## Computed lattice parameter a, band gap and density of crystals of space group P-4m2

This table holds calculated lattice parameter a, band gap and density for 9 crystals of space group P-4m2. The calculations used r2SCAN+D3(BJ)-ATM and were run in the unnamed plane-wave code. The mean atomic mass column is derived from the formulas, not from the calculations.

```
crystal   a (Å)  band gap (eV)  mean atomic mass (u)  density (g/cm³)
Hg2SeS     4.26            0.0                 128.1            7.755
InCuTe2    4.39            0.4                 108.4            6.013
Zn3CdTe4   4.37            1.6                 102.4            5.719
Mg3CdTe4   4.57            2.5                  87.0            4.291
CuInS2     3.92            0.4                  60.6            4.801
LaNbO4     3.61            1.7                  49.3            6.537
YNbO4      3.56            2.1                  41.0            5.976
ScNbO4     3.49            2.3                  33.6            5.327
B2AsP      3.28            1.3                  31.9            4.227
```

Where the mean atomic mass is higher, the lattice parameter a is mostly larger too. An exception to this is Hg2SeS. Its mean atomic mass (128.1 u) is higher than that of Mg3CdTe4 (87.0 u), yet its lattice parameter a (4.26 Å) is smaller than the 4.57 Å of Mg3CdTe4. The 3 crystals that contain tellurium have a mean lattice parameter a of 4.44 Å, the others a mean of 3.69 Å.